In this experiment the volume per atom, formation energy and density of 9 crystals of three elements were computed with PBE, and VASP was used for all runs. The table collects the results.

| crystal | structure | volume per atom (Å³) | formation energy (eV/atom) | density (g/cm³) |
|---|---|---|---|---|
| Y2Si2O7 | P2_1/c | 13.2 | -3.25 | 3.96 |
| Mg4Zn3O7 | R-3m | 9.9 | -2.11 | 4.88 |
| Rh6SiGe | P4/mmm | 13.9 | -0.27 | 10.71 |
| AgAu5Sn6 | P-3m1 | 23.7 | -0.17 | 10.52 |
| GaIn2Sb3 | Cmc2_1 | 34.2 | -0.12 | 5.38 |
| WMoS6 | P4mm | 33.0 | -0.09 | 2.97 |
| NaEuZn2 | P4/mmm | 25.0 | -0.07 | 5.08 |
| NbSnBi | Cc | 23.8 | -0.05 | 9.79 |
| ZnAl3Ga4 | Cm | 19.6 | 0.06 | 4.49 |

No crystal here exceeds Rh6SiGe in density, which reaches 10.71 g/cm³, and none falls below WMoS6, which comes to 2.97 g/cm³. For this set of crystals, knowing the density says little about the formation energy.